For 9 crystals of four elements I computed the band gap on the k-point mesh and volume per atom with PBE+U in VASP. The table gives the results. Gaps under 0.1 eV are given as zero.

```
crystal,gap on the k-point mesh (eV),volume per atom (Å³)
Ba5Ta2V2O15 (P-3m1),1.40,14.1
Li2SmEuSi3 (Cmcm),0.00,20.2
VNiAuF6 (P4_2nm),1.17,13.8
CaEuZn3Ge6 (Cmcm),0.00,20.5
Ho2MnNiO6 (P2_1/c),1.91,11.1
K4VNi2O6 (C2/m),1.14,17.1
Ca3Co2Si4O14 (Cm),1.64,13.8
TlNiOF3 (P2_1),0.37,13.6
Nb2Co2Ni2O9 (P-3c1),2.39,11.1
```

For the 6 crystals that contain oxygen, the band gap on the k-point mesh averages 1.47 eV, while the others average 0.39 eV. Broadly, the volume per atom falls as the band gap on the k-point mesh rises across the table, though not in every case. Compared with TlNiOF3, Ba5Ta2V2O15 has a larger band gap on the k-point mesh (1.40 eV against 0.37 eV) and still a volume per atom that is larger (14.1 Å³ against 13.6 Å³). Whether every crystal here can be made is not something these calculations show. Some of them exist only on paper.